**Calculated formation energies of crystals of space group R3m**

The following table contains calculated values of formation energies for 8 crystals of space group R3m. The calculations were carried out in Quantum ESPRESSO with rVV10. The mean atomic mass in the table is not a result of the calculations. It follows directly from the formula.

<table>
<tr><th>crystal</th><th>mean atomic mass (u)</th><th>formation energy (eV/atom)</th></tr>
<tr><td>CdGeSe3</td><td>84.39</td><td>−0.19</td></tr>
<tr><td>GeSb2Te2Se2</td><td>104.18</td><td>−0.16</td></tr>
<tr><td>Al2PN</td><td>24.74</td><td>−0.74</td></tr>
<tr><td>SiPbP2</td><td>74.31</td><td>0.06</td></tr>
<tr><td>SnBiSbS4</td><td>82.53</td><td>−0.48</td></tr>
<tr><td>SiPbAs2</td><td>96.28</td><td>0.13</td></tr>
<tr><td>SiPbBi2</td><td>163.31</td><td>0.35</td></tr>
<tr><td>SiPbSb2</td><td>119.70</td><td>0.26</td></tr>
</table>

The formation energy ranges from −0.74 eV/atom for Al2PN to 0.35 eV/atom for SiPbBi2. In general, the formation energy tends to be higher where the mean atomic mass is higher. This is a tendency, not a strict rule. Not all crystals follow the trend, as CdGeSe3 and SiPbP2 show. The mean atomic mass is higher for CdGeSe3 (84.39 u versus 74.31 u), but the formation energy of CdGeSe3, −0.19 eV/atom, is lower than that of SiPbP2, 0.06 eV/atom. If only the 4 crystals that contain lead are considered, a mean formation energy of 0.20 eV/atom is obtained, compared with −0.39 eV/atom for the remaining crystals. The series SiPbP2 0.06 eV/atom, SiPbAs2 0.13 eV/atom, SiPbSb2 0.26 eV/atom, SiPbBi2 0.35 eV/atom shows what happens when one element is moved down its group of the periodic table: the formation energy increases at every step.